**The lattice parameter a, density and formation energy of crystals of space group P-62m**

For a first look at crystals of space group P-62m, the table shows the lattice parameter a, density and formation energy of 9 of them, as calculated with RPBE in SIESTA 5.4.2. You do not need a calculation for the mean atomic mass: it comes straight from the formula.

```
crystal,mean atomic mass (u),a (Å),density (g/cm³),formation energy (eV/atom)
Mg5Cd,38.99,5.5296,2.845,-0.0521
Ti2P,42.24,6.6898,4.619,-1.0511
TiNiSi,44.88,6.1708,5.483,-0.7928
TiCoSi,44.96,6.0866,5.610,-0.7533
TiMoSi,57.30,6.9625,6.161,-0.5676
Zr2P,71.14,7.2370,6.200,-1.0369
LiAg2,74.23,7.8365,7.172,-0.1691
TiWSi,86.60,6.9662,9.300,-0.4580
Hf2P,129.32,7.1730,11.671,-0.8803
```

Crystals with a larger lattice parameter a mostly have a higher density as well. Here is one case that does not fit: the lattice parameter a is 6.6898 Å for Ti2P and 6.0866 Å for TiCoSi, while the density is 4.619 g/cm³ for Ti2P and 5.610 g/cm³ for TiCoSi, so Ti2P has the lower density of the two.